For 11 point defects in crystals that contain nitrogen, the defect formation energy and density of states near the Fermi level were computed with PBEsol, using Quantum ESPRESSO. The results are given in the table.

```
crystal    crystal structure                                              defect  defect formation energy (eV)  DOS within 0.4 eV of the Fermi level (states/eV per atom)
ZrN                NiAs type                    O interstitial, cell of 37 atoms                        −0.591                                                      0.254
AlB2PN2                 Imm2           B vacancy (next to 4 N), cell of 29 atoms                        −0.569                                                      0.078
HfNb3N4                 Imm2                 Nb-on-Hf antisite, cell of 32 atoms                         1.009                                                      0.290
Ti3CN2                 P-3m1                         C vacancy, cell of 47 atoms                         1.030                                                      0.359
TaWMoN3               Pmn2_1                        Ta vacancy, cell of 23 atoms                         1.122                                                      0.340
TiMoN2                  P3m1          Mo vacancy (site 1 of 2), cell of 31 atoms                         2.464                                                      0.460
VMo3N4                 P-3m1  N vacancy (next to 3 Mo and 3 V), cell of 31 atoms                         2.546                                                      0.475
Zr5CN4                  R-3m           N vacancy (site 2 of 2), cell of 29 atoms                         3.419                                                      0.306
HfMoN2                 P-6m2                        Hf vacancy, cell of 31 atoms                         3.457                                                      0.489
Zr2Hf2CN3               Imm2  Hf vacancy (next to 2 C and 4 N), cell of 31 atoms                         4.755                                                      0.226
Ti2SnCN2                P3m1   Sn-on-Ti antisite (next to 6 N), cell of 24 atoms                         6.078                                                      0.285
```

Of all the crystals listed, the Hf vacancy in HfMoN2 has the highest density of states near the Fermi level, at 0.489 states/eV per atom. The lowest value belongs to the B vacancy in AlB2PN2, at 0.078 states/eV per atom. Knowing the defect formation energy of a crystal in this table tells you little about its density of states near the Fermi level. The N vacancy in Zr5CN4 and the Hf vacancy in HfMoN2 have nearly the same defect formation energy (3.419 eV and 3.457 eV) but clearly different densities of states near the Fermi level: 0.306 states/eV per atom and 0.489 states/eV per atom. Each defect is neutral, and its energy is taken relative to the pure elements with which atoms are exchanged.